We calculated the mean nearest-neighbour distance and density of 8 crystals of two elements with optB88-vdW in VASP 6.6.1. The table collects the results. Unlike the other columns, the mean atomic mass follows directly from the formula.

```
crystal             mean nearest-neighbour distance (Å)  mean atomic mass (u)  density (g/cm³)
Al3Co (Cu3Au type)                                2.679                  35.0             4.27
NbB2 (P6/mmm)                                     2.011                  38.2             6.80
GaN (P-6m2)                                       1.862                  41.9             5.03
MgSe (P4_2/mnm)                                   2.562                  51.6             3.10
AlSb (P4/nmm)                                     2.995                  74.4             5.22
PbS (rock salt)                                   2.989                 119.6             7.41
W3Mo5 (Im-3m)                                     2.742                 128.9            13.49
LaSb (rock salt)                                  3.270                 130.3             6.19
```

A higher mean atomic mass mostly goes with a larger mean nearest-neighbour distance. Compared with Al3Co, GaN has the higher mean atomic mass (41.9 u against 35.0 u), yet its mean nearest-neighbour distance is smaller, at 1.862 Å against 2.679 Å.